### Calculated electron affinity, band gap and ionisation energy for films with (110) faces

The table below covers 20 films with (110) faces. The electron affinity, band gap and ionisation energy in it were calculated with HSE06@PBE, using GPAW. One thing to keep in mind: the structures were relaxed beforehand with a different method, PBEsol.

```
crystal        crystal structure                     film  electron affinity (eV)  band gap (eV)  ionisation energy (eV)
Na4H3F(110)               P4/mmm                    7.1 Å                     0.7           4.30                    5.02
SrF2(110)               fluorite                    6.1 Å                     0.8           7.23                    8.06
RbCl(110)              CsCl type                   16.5 Å                     0.9           5.57                    6.49
CsBr(110)              CsCl type                   18.0 Å                     1.0           5.08                    6.05
Li2GeO3(110)              Cmc2_1                    4.8 Å                     2.2           5.12                    7.28
HfSiO4(110)             I4_1/amd                   11.6 Å                     2.8           6.39                    9.19
SiC(110)             zinc blende         10.8 Å, H-capped                     2.9           2.75                    5.69
GaAlN2(110)               P4/mmm                    8.3 Å                     3.0           2.07                    5.10
Si(110)                  diamond         11.5 Å, H-capped                     3.4           1.59                    5.03
PbS(110)               rock salt                   16.7 Å                     3.5           1.36                    4.85
Cs2SnCl6(110)              Fm-3m                    3.7 Å                     3.5           4.54                    8.04
GeSnTeSe(110)               P4mm                   11.8 Å                     3.6           0.84                    4.41
LiInSe2(110)               I-42d                    6.3 Å                     3.6           2.74                    6.37
In2AsP(110)                I-42d                    8.5 Å                     3.7           1.65                    5.39
TaBO4(110)              I4_1/amd                    8.8 Å                     3.9           5.33                    9.23
GaP(110)             zinc blende                   11.5 Å                     4.0           1.78                    5.75
CdSe(110)                      –   9 Å, Se at the surface                     4.1           2.15                    6.25
Na3Ag2I5(110)                  –  11 Å, Ag at the surface                     4.1           2.82                    6.92
AlAs(110)                      –  14 Å, As at the surface                     4.3           1.47                    5.76
ZnO(110)             zinc blende                    6.5 Å                     4.5           3.02                    7.51
```

Among these crystals, TaBO4(110) has the highest ionisation energy, 9.23 eV, while GeSnTeSe(110) has the lowest, 4.41 eV. Now compare ionisation energy with band gap: crystals with a higher ionisation energy mostly have a larger band gap too. If you compare AlAs(110) with Na4H3F(110), it goes against the trend. AlAs(110) has the higher ionisation energy (5.76 eV against 5.02 eV), and still its band gap (1.47 eV) is smaller than that of Na4H3F(110) (4.30 eV). So two crystals can match in ionisation energy and still differ in band gap: SrF2(110) and Cs2SnCl6(110) have 8.06 eV and 8.04 eV, but 7.23 eV and 4.54 eV. Take the 4 crystals that contain oxygen. Their mean ionisation energy is 8.30 eV. For the remaining crystals it's 5.95 eV.